The following table gives density of states near the Fermi level and maximum atomic spin moment for 8 point defects in crystals that contain lithium, as calculated by CP2K 2026.2 at the PBE level. Structure relaxation was carried out with PBEsol prior to the calculations reported here.

| crystal | crystal structure | defect | DOS within 0.4 eV of the Fermi level (states/eV per atom) | max. spin moment of an atom (μB) |
|---|---|---|---|---|
| LiMnAs | P4/nmm | 25% Sn | 0.50 | 2.48 |
| Li5Al4 | P-3m1 | Fe-doped, cell of 36 atoms | 0.25 | 2.42 |
| Li2AgP | P6_3/mmc | Mn-doped, cell of 24 atoms | 0.18 | 3.95 |
| LiGaTe2 | R3m | Ti-doped, cell of 28 atoms | 0.16 | 0.90 |
| LiMg6MnO8 | P4/mmm | O vacancy (next to 4 Mg and 2 Mn), cell of 31 atoms | 0.03 | 4.01 |
| LiOsO3 | R-3c | Ni-doped, cell of 40 atoms | 0.64 | 0.00 |
| LiCoAs | P4/nmm | C interstitial, cell of 25 atoms | 0.57 | 0.23 |
| LiNiSO | P3m1 | O vacancy, cell of 35 atoms | 0.43 | 0.76 |

The highest density of states near the Fermi level in the table is that of Ni-doped LiOsO3 (0.64 states/eV per atom), the lowest that of the O vacancy in LiMg6MnO8 (0.03 states/eV per atom). Maximum atomic spin moment and density of states near the Fermi level tend to move in opposite directions across the table. LiMnAs with 25% Sn departs from the tendency relative to Ti-doped LiGaTe2: maximum atomic spin moment 2.48 μB against 0.90 μB, density of states near the Fermi level 0.50 states/eV per atom against 0.16 states/eV per atom. Its density of states near the Fermi level is thus higher although its maximum atomic spin moment is larger.